Here we summarize HSE06@PBE calculations in GPAW of the minimum direct gaps for 16 crystals that contain cadmium. Before these calculations, all structures had been relaxed with PBE+D3(BJ). The column with the mean atomic mass needs no calculation, since it follows from the formula.

```
crystal	structure	minimum direct gap (eV)	mean atomic mass (u)
CdSnS2	R3m	0.61	73.8
CdSe5	Pmn2_1	1.16	84.5
CdTe	zinc blende	1.42	120.0
CdSnO2	P2_1/m	1.60	65.8
CdPbO2	P2_1/m	1.68	87.9
CdS5	Pmn2_1	1.76	45.5
CdS	zinc blende	1.99	72.2
CdHg3I8	P-42m	2.14	144.1
CdPb3O4	P4mm	2.56	99.8
CdPb2I6	P3m1	2.78	143.1
CdHgBr4	C2/m	3.11	105.4
MgCdI2Br2	Pmm2	3.34	91.7
CaCdBr4	P2/m	4.13	78.7
ZnCdBr4	C2/m	4.14	82.9
CdCl2	P-4m2	4.25	61.1
ZnCd2Cl6	C2/m	5.05	55.9
```

Sorting the crystals by mean atomic mass does not put them in any recognizable order of minimum direct gap.